### Computed effective electron mass and effective hole mass for crystals that contain nitrogen

The values in the table below are the effective electron mass and effective hole mass of 8 crystals that contain nitrogen, calculated with mBJ using VASP. For the structures, I took the ones previously relaxed with PBEsol. The column with the mean atomic mass needs no calculation, as it is fixed by the formula.

<table>
<tr><th>crystal</th><th>structure</th><th>mean atomic mass (u)</th><th>electron mass (mₑ)</th><th>hole mass (mₑ)</th></tr>
<tr><td>YSc2AlN4</td><td>P2/m</td><td>32.73</td><td>0.361</td><td>0.42</td></tr>
<tr><td>Sc2GaN3</td><td>I4/mmm</td><td>33.61</td><td>0.389</td><td>0.42</td></tr>
<tr><td>YScAlN3</td><td>P3m1</td><td>33.81</td><td>0.380</td><td>0.51</td></tr>
<tr><td>YAl2InN4</td><td>P3m1</td><td>39.21</td><td>0.345</td><td>0.68</td></tr>
<tr><td>ScGaInN3</td><td>Cm</td><td>45.25</td><td>0.237</td><td>0.76</td></tr>
<tr><td>Sc2AlGaIn2N6</td><td>Cm</td><td>41.69</td><td>0.273</td><td>0.81</td></tr>
<tr><td>Al2Ga2InN5</td><td>R3m</td><td>37.83</td><td>0.290</td><td>0.84</td></tr>
<tr><td>Al7GaN8</td><td>Cm</td><td>23.17</td><td>0.332</td><td>0.84</td></tr>
</table>

The effective hole mass tends to move opposite to the effective electron mass, in the sense that crystals whose effective electron mass is larger mostly have a smaller effective hole mass. An example that does not follow the pattern is Al7GaN8, whose effective electron mass of 0.332 mₑ exceeds the 0.237 mₑ of ScGaInN3, while the effective hole mass of Al7GaN8 (0.84 mₑ) is larger than that of ScGaInN3 (0.76 mₑ). If you separate out the 4 crystals that contain indium, their mean effective hole mass is 0.77 mₑ, against 0.55 mₑ for the remaining ones.